## Calculated Drude plasma energy and density for crystals that contain tin

We look at 13 crystals that contain tin. Their Drude plasma energy and density were calculated with r2SCAN. The code was the unnamed code.

| crystal | structure | Drude plasma energy (eV) | density (g/cm³) |
|---|---|---|---|
| NaSiSn | P4/nmm | 5.29 | 3.5 |
| Cu4AuSn | F-43m | 7.29 | 11.2 |
| NiCuSn2 | P-3m1 | 7.12 | 8.4 |
| NiSnSb | half-Heusler | 6.22 | 7.9 |
| In2Au2Sn | P-3m1 | 8.10 | 10.4 |
| Pd3Sn | I4/mmm | 6.41 | 11.4 |
| InNiSn | half-Heusler | 6.92 | 8.3 |
| PtSn2 | Pnnm | 6.18 | 10.3 |
| YTiSn | P4/nmm | 2.39 | 5.9 |
| Ag2AuSn | P3m1 | 8.25 | 11.3 |
| CuSnSb | Pmn2_1 | 5.96 | 7.4 |
| Pt2Sn | I4/mmm | 7.62 | 14.6 |
| MgAuSn | P6_3mc | 6.09 | 8.5 |

As a rule, a higher Drude plasma energy comes with a higher density. The rule is not strict. Compare In2Au2Sn with Pd3Sn. In2Au2Sn has the higher Drude plasma energy: 8.10 eV against 6.41 eV. Its density is lower, though: 10.4 g/cm³ against 11.4 g/cm³. For the 4 crystals that contain gold, the mean Drude plasma energy comes to 7.43 eV. For all other crystals, it comes to 6.01 eV. Ag2AuSn has the highest Drude plasma energy, at 8.25 eV. YTiSn has the lowest, at 2.39 eV.